Calculated minimum direct gap and formation energy for crystals of space group C2/c

The rows hold 20 crystals of space group C2/c. Their minimum direct gap and formation energy are calculated values, obtained with PBEsol in VASP 6.6.1.

```
crystal    minimum direct gap (eV)  formation energy (eV/atom)
SiGe                          0.58                      0.0073
NiAs2                         0.48                     -0.1626
SrSe2C2N2                     3.26                     -0.3011
KFeSe2                        0.50                     -0.6994
SnSeO4                        2.63                     -0.8466
VAg3O4                        1.10                     -1.1358
MgTeH2O5                      2.43                     -1.4154
RbSbO2                        2.12                     -1.5798
MgH2SO5                       5.63                     -1.7975
NaCdBO3                       2.02                     -1.8456
NaZnBO3                       2.97                     -1.9539
ZnCdSi2O6                     2.63                     -2.2438
SiGeO4                        4.12                     -2.2454
NaVO3                         3.25                     -2.3555
MgSi2SnO6                     3.20                     -2.5599
NaCaBO3                       3.09                     -2.5966
SrZnSi2O6                     4.09                     -2.7074
Nb2O5                         2.72                     -2.7641
TaAlO4                        3.30                     -2.9889
NaScSi2O6                     5.28                     -2.9994
```

Minimum direct gap and formation energy run in opposite directions, as a rule. A larger minimum direct gap mostly comes with a lower formation energy. MgH2SO5 breaks the tendency. With 5.63 eV, its minimum direct gap is larger than the 2.72 eV of Nb2O5. Its formation energy of -1.7975 eV/atom is higher than the -2.7641 eV/atom of Nb2O5. The largest minimum direct gap belongs to MgH2SO5 (5.63 eV), and the smallest minimum direct gap to NiAs2 (0.48 eV).